### Table of distance to the site's neighbours and change in volume per atom for point defects in crystals that contain bromine

The distance to the site's neighbours and change in volume per atom in this table belong to 13 point defects in crystals that contain bromine and result from calculations with SevenNet-0 in SevenNet.

<table>
<tr><th>crystal</th><th>crystal structure</th><th>defect</th><th>mean distance to neighbours (Å)</th><th>change in volume (%)</th></tr>
<tr><td>K2IBr</td><td>P4/mmm</td><td>Te-doped, cell of 32 atoms</td><td>3.63</td><td>-0.20</td></tr>
<tr><td>LaSeBr</td><td>Pnma</td><td>12.5% S</td><td>3.37</td><td>-0.69</td></tr>
<tr><td>K2BrCl</td><td>R-3m</td><td>Se-doped, cell of 28 atoms</td><td>3.21</td><td>2.79</td></tr>
<tr><td>Pb2BrClF2</td><td>P4mm</td><td>S-doped, cell of 24 atoms</td><td>3.14</td><td>0.26</td></tr>
<tr><td>Na6BrClO2</td><td>Fm-3m</td><td>Se-doped, cell of 40 atoms</td><td>3.14</td><td>1.55</td></tr>
<tr><td>Y2CdP2Br2</td><td>R3m</td><td>12.5% Se</td><td>2.92</td><td>-1.28</td></tr>
<tr><td>Li2BrCl</td><td>P4/mmm</td><td>Ca-doped, cell of 32 atoms</td><td>2.77</td><td>4.71</td></tr>
<tr><td>Cs3Sb2Br9</td><td>P-3m1</td><td>25% Mg</td><td>2.76</td><td>-3.09</td></tr>
<tr><td>Cs2PtBr6</td><td>Fm-3m</td><td>In-doped, cell of 36 atoms</td><td>2.72</td><td>1.30</td></tr>
<tr><td>CdSbS2Br</td><td>C2/m</td><td>16.7% Se</td><td>2.67</td><td>-0.36</td></tr>
<tr><td>Rb2K2Br2O</td><td>Imm2</td><td>10% Ba</td><td>2.30</td><td>1.87</td></tr>
<tr><td>Cs2ZnBr4</td><td>Pnma</td><td>Cl-doped, cell of 28 atoms</td><td>2.28</td><td>-0.33</td></tr>
<tr><td>Ti2BrN</td><td>P-6m2</td><td>C-doped, −1% biaxial strain in the (0001) plane, cell of 36 atoms</td><td>2.23</td><td>0.06</td></tr>
</table>

- The change in volume per atom is largest for Ca-doped Li2BrCl, at 4.71 %, and smallest for Cs3Sb2Br9 with 25% Mg, at -3.09 %.
- If you sort by distance to the site's neighbours, the changes in volume per atom come out with no clear pattern.
- Ca-doped Li2BrCl (2.77 Å) and In-doped Cs2PtBr6 (2.72 Å) hardly differ in distance to the site's neighbours. Their change in volume per atom values, 4.71 % and 1.30 %, differ clearly.